Below are 11 sheets that contain selenium. For each one, the table gives minimum direct gap, ionisation energy and electron affinity. The values come from PBE0@PBE calculations in GPAW 26.7.0. The crystal structures were relaxed beforehand with PBE+D3(BJ).

\begin{tabular}{lrrrr}
\hline
crystal & form & minimum direct gap (eV) & ionisation energy (eV) & electron affinity (eV) \\
\hline
Bi2Te2Se & 3 layers & 1.01 & 5.38 & 4.4 \\
Sb2Se3 & parallel, Se over Sb & 1.07 & 5.47 & 4.5 \\
As2Se3 & 4 layers & 1.72 & 5.70 & 4.0 \\
Bi2TeSe2 & 3 layers & 1.60 & 6.03 & 4.4 \\
W2SeS3 & 2 layers & 2.76 & 6.07 & 3.5 \\
HfSe2 & parallel, Se over Hf & 3.07 & 6.25 & 4.5 \\
Zr3HfSe8 & 3 layers & 1.74 & 6.29 & 4.6 \\
ZrHfSe2S2 & single layer & 2.20 & 6.61 & 4.5 \\
Zr3Se2S4 & single layer & 2.52 & 6.76 & 4.5 \\
SnSe2 & 2 layers & 2.24 & 6.76 & 4.8 \\
Sn2SeS3 & 3 layers & 2.65 & 7.29 & 4.7 \\
\hline
\end{tabular}

SnSe2 has the largest electron affinity, at 4.8 eV. W2SeS3 has the smallest, at 3.5 eV. Crystals with a higher ionisation energy mostly have a larger electron affinity as well. W2SeS3 and Sb2Se3 are one exception. The ionisation energy of W2SeS3 is higher (6.07 eV against 5.47 eV). But its electron affinity is smaller (3.5 eV against 4.5 eV). Compare Bi2TeSe2 and W2SeS3. The ionisation energy is almost equal (6.03 eV, 6.07 eV). The electron affinity is not (4.4 eV, 3.5 eV).